## Calculated formation energy and volume per atom of crystals that contain platinum

Listed below are 9 crystals that contain platinum, each with its formation energy and volume per atom as calculated with PBE in CP2K 2026.2.

```
crystal      structure  formation energy (eV/atom)  volume per atom (Å³)
La2Pt2SiGe        Imm2                       -1.09                23.093
LaYPt4Ge4         P4mm                       -0.89                19.538
Ni2Pt4Si3         Amm2                       -0.61                13.654
Ni2PdPtSi4          Pm                       -0.53                13.835
Ni3PdPt2Si2         Pm                       -0.45                12.988
Pt3IrGe4            Pm                       -0.41                16.680
CoPdPt2Si8        R-3m                       -0.33                15.415
PtWSi             Pnma                       -0.25                14.693
PdPt              R-3m                       -0.03                15.499
```

Here the volume per atom and the formation energy appear to vary independently of each other. On average, the volume per atom is 19.770 Å³ for the 3 crystals that contain germanium, against 14.347 Å³ for the rest. Between Ni3PdPt2Si2 and La2Pt2SiGe lies the full spread in volume per atom, from 12.988 Å³ to 23.093 Å³.